The 14 crystals of four elements in the table below were treated with PBE in VASP 6.6.1, and their calculated density, volume per atom and formation energy are listed. The mean atomic mass is not a calculated quantity but follows directly from the chemical formula.

```json
[
  {"crystal": "Zr2NbVSi4 (Pmmm)", "density (g/cm³)": 5.585, "mean atomic mass (u)": 55, "volume per atom (Å³)": 16.303, "formation energy (eV/atom)": -0.373},
  {"crystal": "TiPtP2Cl2 (P2/m)", "density (g/cm³)": 5.159, "mean atomic mass (u)": 63, "volume per atom (Å³)": 20.160, "formation energy (eV/atom)": -0.364},
  {"crystal": "TiTa2MoO8 (Imm2)", "density (g/cm³)": 7.492, "mean atomic mass (u)": 53, "volume per atom (Å³)": 11.704, "formation energy (eV/atom)": -2.571},
  {"crystal": "In8SbAs6P (Cm)", "density (g/cm³)": 5.255, "mean atomic mass (u)": 95, "volume per atom (Å³)": 30.033, "formation energy (eV/atom)": -0.213},
  {"crystal": "Ga3In3Sb5P (Cm)", "density (g/cm³)": 5.263, "mean atomic mass (u)": 99, "volume per atom (Å³)": 31.379, "formation energy (eV/atom)": -0.149},
  {"crystal": "BaSrCd4As4 (P-3m1)", "density (g/cm³)": 5.902, "mean atomic mass (u)": 97, "volume per atom (Å³)": 27.410, "formation energy (eV/atom)": -0.639},
  {"crystal": "AlSb3As2P2 (Pmm2)", "density (g/cm³)": 5.167, "mean atomic mass (u)": 76, "volume per atom (Å³)": 24.267, "formation energy (eV/atom)": 0.001},
  {"crystal": "NaYZn6P5 (I4mm)", "density (g/cm³)": 4.488, "mean atomic mass (u)": 51, "volume per atom (Å³)": 18.756, "formation energy (eV/atom)": -0.307},
  {"crystal": "Zr2FeSe2S2 (Cm)", "density (g/cm³)": 5.092, "mean atomic mass (u)": 66, "volume per atom (Å³)": 21.447, "formation energy (eV/atom)": -1.209},
  {"crystal": "GaInAsP (C2)", "density (g/cm³)": 4.819, "mean atomic mass (u)": 73, "volume per atom (Å³)": 25.018, "formation energy (eV/atom)": -0.283},
  {"crystal": "La2Al4Ag3Au3 (Amm2)", "density (g/cm³)": 8.847, "mean atomic mass (u)": 108, "volume per atom (Å³)": 20.337, "formation energy (eV/atom)": -0.531},
  {"crystal": "CoNi2Si3Ge3 (Imm2)", "density (g/cm³)": 6.150, "mean atomic mass (u)": 53, "volume per atom (Å³)": 14.353, "formation energy (eV/atom)": -0.247},
  {"crystal": "MgZn2SbP (P4mm)", "density (g/cm³)": 4.572, "mean atomic mass (u)": 62, "volume per atom (Å³)": 22.359, "formation energy (eV/atom)": -0.083},
  {"crystal": "BaSc2NbO6 (R32)", "density (g/cm³)": 5.037, "mean atomic mass (u)": 42, "volume per atom (Å³)": 13.718, "formation energy (eV/atom)": -2.859}
]
```

Crystals with a larger volume per atom generally have a higher mean atomic mass as well. The comparison of GaInAsP with La2Al4Ag3Au3 runs counter to this trend. Although GaInAsP has the larger volume per atom of the two (25.018 Å³ against 20.337 Å³), its mean atomic mass is lower (73 u against 108 u). Although their volumes per atom are nearly equal, at 20.160 Å³ for TiPtP2Cl2 and 20.337 Å³ for La2Al4Ag3Au3, the two crystals differ markedly in mean atomic mass: 63 u against 108 u.